## Antimony-doped crystals: substitution energy, change in volume per atom, distance to the site's neighbours and maximum gap near the Fermi level

Calculated quantities: substitution energy, change in volume per atom, distance to the site's neighbours and maximum gap near the Fermi level. Set: 9 antimony-doped crystals. Method: PBEsol. Program: GPAW 26.7.0.

| crystal | crystal structure | defect | substitution energy (eV) | change in volume (%) | mean distance to neighbours (Å) | max. gap near the Fermi level (eV) |
|---|---|---|---|---|---|---|
| SnC | wurtzite | Sb-doped, cell of 36 atoms | 1.764 | 0.51 | 2.16 | 0.90 |
| NaS | P6_3/mmc | Sb-doped, +1% biaxial strain in the (0001) plane, cell of 32 atoms | 1.909 | 1.50 | 2.50 | 0.42 |
| SiGe | I2_12_12_1 | Sb-doped, cell of 32 atoms | 0.859 | 1.67 | 2.60 | 0.35 |
| Si5Ge9 | R3m | Sb-doped, cell of 42 atoms | 0.965 | 1.41 | 2.62 | 0.35 |
| Si2Ge3 | R3m | Sb-doped, cell of 30 atoms | 0.945 | 1.89 | 2.59 | 0.23 |
| Si6Ge | Cm | Sb-doped, cell of 28 atoms | 0.854 | 1.13 | 2.58 | 0.39 |
| Si11Ge5 | Pm | Sb-doped, cell of 32 atoms | 0.852 | 1.07 | 2.58 | 0.35 |
| SnF2 | P4_12_12 | Sb-doped, cell of 24 atoms | 2.206 | -0.13 | 2.15 | 2.13 |
| Cs2AgBiBr6 | Fm-3m | Sb-doped, cell of 40 atoms | 0.428 | -0.71 | 2.79 | 0.81 |

The largest value of maximum gap near the Fermi level is found for Sb-doped SnF2, the smallest for Sb-doped Si2Ge3. The two values are 2.13 eV and 0.23 eV. On the whole, change in volume per atom decreases as maximum gap near the Fermi level increases. Entries with a larger maximum gap near the Fermi level mostly show a smaller change in volume per atom. The tendency does not hold for Sb-doped NaS compared with Sb-doped Si11Ge5. Although the maximum gap near the Fermi level of Sb-doped NaS is larger (0.42 eV against 0.35 eV), its change in volume per atom, 1.50 %, is larger than the 1.07 % of Sb-doped Si11Ge5. The energies listed are those of neutral defects, where atoms are exchanged with the pure elements.